Below are the band gap, mean nearest-neighbour distance and density of 9 crystals of space group I-42m that contain phosphorus, obtained from PBE calculations in VASP.

```
crystal,band gap (eV),mean nearest-neighbour distance (Å),density (g/cm³)
In4SbAsP2,0.000,2.644,5.0
In4As3P,0.000,2.627,5.2
Li3PTe4,0.793,2.606,3.9
Ga4As3P,0.496,2.432,4.8
Al4As3P,1.403,2.429,3.3
KAg2PS4,1.243,2.345,3.7
Cr3P,0.000,2.296,6.8
Ag3PS4,0.938,2.265,4.5
NiSi3P4,0.334,2.212,3.1
```

Ordered by density, the crystals fall roughly into the reverse order of band gap. The trend does not hold for Ag3PS4 relative to NiSi3P4. The density is higher for Ag3PS4 (4.5 g/cm³) than for NiSi3P4 (3.1 g/cm³), while the band gap is larger for Ag3PS4 (0.938 eV) than for NiSi3P4 (0.334 eV). In the series Al4As3P 1.403 eV, Ga4As3P 0.496 eV, In4As3P 0.000 eV, where a single element descends one group of the periodic table, the band gap drops at each step.